## Calculated minimum direct gaps of crystals of three elements

The minimum direct gaps given here for 11 crystals of three elements were obtained by calculation, with revPBE as the method and ABINIT 10.8.3 as the code. Structural relaxation was carried out earlier with r2SCAN, and the relaxed structures served as input for these calculations. Unlike the other columns, the mean atomic mass comes from the formula of each crystal rather than from the calculations.

| crystal | structure | mean atomic mass (u) | minimum direct gap (eV) |
|---|---|---|---|
| CaZnO2 | R3m | 34.36 | 1.893 |
| MgZnO2 | R3m | 30.42 | 1.923 |
| Hf3SnO8 | P-4m2 | 65.18 | 2.799 |
| MgZrO3 | Cm | 32.71 | 3.129 |
| Si2GeC5 | Cm | 23.61 | 1.777 |
| TlBiS2 | R-3m | 119.37 | 0.549 |
| Si2CO6 | C222 | 18.24 | 6.519 |
| RbPbCl3 | cubic perovskite | 79.80 | 2.205 |
| LiBiS2 | R-3m | 70.01 | 1.492 |
| AgBiS2 | R-3m | 95.24 | 1.291 |
| NaBiS2 | R-3m | 74.02 | 1.683 |

The largest minimum direct gap in this set belongs to Si2CO6 (6.519 eV), and the smallest minimum direct gap belongs to TlBiS2 (0.549 eV). For most pairs of crystals in the table, the one whose minimum direct gap is larger has the lower mean atomic mass. Not every pair fits the tendency. The minimum direct gap of Hf3SnO8 (2.799 eV) is larger than that of Si2GeC5 (1.777 eV), but the mean atomic mass of Hf3SnO8, 65.18 u, is higher than the 23.61 u found for Si2GeC5. A mean minimum direct gap of 3.253 eV is found for the 5 crystals that contain oxygen, and one of 1.500 eV for the remaining crystals.